Volume per atom and density for a set of crystals of space group R-3m

We calculate the volume per atom and density of 12 crystals of space group R-3m. We use PET-OMat-S+D3(BJ) and run the calculations in UPET. The table below shows the results. The mean atomic mass is not a calculated result. It follows from the formula alone.

| crystal | volume per atom (Å³) | density (g/cm³) | mean atomic mass (u) |
|---|---|---|---|
| Bi3SbTe6 | 33.41 | 7.5 | 151.43 |
| Bi2TeSe2 | 30.14 | 7.8 | 140.70 |
| Sb4Te5Se | 30.59 | 6.5 | 120.40 |
| ZrIN | 20.68 | 6.2 | 77.38 |
| As | 21.13 | 5.9 | 74.92 |
| KLuS2 | 24.03 | 4.8 | 69.55 |
| InAgO2 | 14.99 | 7.1 | 63.67 |
| GaAgO2 | 12.18 | 7.1 | 52.40 |
| K5BrCl4 | 31.65 | 2.2 | 41.72 |
| AlAgO2 | 11.05 | 6.3 | 41.71 |
| SrCaO2 | 15.42 | 4.3 | 39.92 |
| Sc3Ga2N5 | 10.56 | 5.4 | 34.43 |

The table shows a trend. The volume per atom is usually larger in crystals whose mean atomic mass is higher. An exception is ZrIN against K5BrCl4. Its mean atomic mass is higher (77.38 u against 41.72 u), yet its volume per atom is smaller (20.68 Å³ against 31.65 Å³).

Group the crystals. Those that contain tellurium (3 of them) average 31.38 Å³ in volume per atom. The remaining ones average 17.97 Å³. K5BrCl4 and AlAgO2 have nearly the same mean atomic mass, 41.72 u and 41.71 u. Their volume per atom differs clearly: 31.65 Å³ against 11.05 Å³.